**Calculated band gap, ionisation energy and surface energy of films with (11-20) faces that contain chlorine**

Given below: band gap, ionisation energy and surface energy of 13 films with (11-20) faces that contain chlorine. All values were calculated with PBEsol, using VASP.

\begin{tabular}{lrrrrr}
\hline
crystal & crystal structure & film & band gap (eV) & ionisation energy (eV) & surface energy (J/m²) \\
\hline
LiAg2BrCl2(11-20) & P3m1 & 5.8 Å & 2.078 & 6.379 & 0.106 \\
CsClO3(11-20) & R3m & 9.5 Å & 5.276 & 6.411 & 0.142 \\
K2BrCl(11-20) & R-3m & 4.5 Å & 4.342 & 5.880 & 0.221 \\
Cd2PCl(11-20) & P3m1 & 6.5 Å & 1.170 & 5.429 & 0.265 \\
Cd2H2BrClO2(11-20) & P3m1 & 3.7 Å & 3.353 & 7.388 & 0.280 \\
GeSnPCl(11-20) & R3m & 3.9 Å & 0.633 & 4.506 & 0.290 \\
MgCdAsCl(11-20) & P3m1 & 6.6 Å & 0.622 & 5.070 & 0.296 \\
Li2HCl(11-20) & R-3m & 15.0 Å & 3.671 & 5.447 & 0.313 \\
Cs2TiPCl(11-20) & P-6m2 & 4.3 Å & 0.192 & 2.546 & 0.317 \\
Na5BrCl4(11-20) & R-3m & 6.0 Å & 3.809 & 5.865 & 0.352 \\
Mg2PCl(11-20) & P-6m2 & 6.7 Å & 1.581 & 4.924 & 0.355 \\
Ca2SbCl(11-20) & P3m1 & 4.6 Å & 1.431 & 4.215 & 0.447 \\
Ca2NCl(11-20) & R-3m & 5.4 Å & 0.665 & 2.791 & 1.096 \\
\hline
\end{tabular}

Band gap and ionisation energy mostly rise together: a larger band gap usually means a higher ionisation energy. K2BrCl(11-20) and Cd2H2BrClO2(11-20) go against this. K2BrCl(11-20) has the larger band gap (4.342 eV against 3.353 eV), yet its ionisation energy is lower: 5.880 eV against 7.388 eV. Mean band gap: 0.894 eV for the 4 crystals that contain phosphorus, 2.805 eV for the rest. The largest band gap belongs to CsClO3(11-20), at 5.276 eV. The smallest belongs to Cs2TiPCl(11-20), at 0.192 eV.